Table: lattice parameter a and density of crystals with the cubic Laves structure

This entry records the lattice parameter a and density of 7 crystals with the cubic Laves structure. The values came from optB88-vdW calculations run in CP2K.

```json
[
  {"crystal": "CaAl2", "a (Å)": 8.012, "density (g/cm³)": 2.429},
  {"crystal": "SrAl2", "a (Å)": 8.298, "density (g/cm³)": 3.292},
  {"crystal": "YAl2", "a (Å)": 7.864, "density (g/cm³)": 3.903},
  {"crystal": "LaAl2", "a (Å)": 8.199, "density (g/cm³)": 4.649},
  {"crystal": "ZrZn2", "a (Å)": 7.409, "density (g/cm³)": 7.251},
  {"crystal": "NbZn2", "a (Å)": 7.148, "density (g/cm³)": 8.137},
  {"crystal": "TaZn2", "a (Å)": 7.123, "density (g/cm³)": 11.459}
]
```

- The table showed a tendency for the density to be lower in crystals whose lattice parameter a was larger.
- SrAl2 and CaAl2 were one exception. Although SrAl2 had the larger lattice parameter a (8.298 Å, against 8.012 Å for CaAl2), its density of 3.292 g/cm³ was higher than the 2.429 g/cm³ of CaAl2.
- Of the crystals in the table, SrAl2 had the largest lattice parameter a (8.298 Å) and TaZn2 the smallest lattice parameter a (7.123 Å).
- Averaged over the 3 crystals that contain zinc, the lattice parameter a was 7.227 Å, against 8.093 Å for the rest.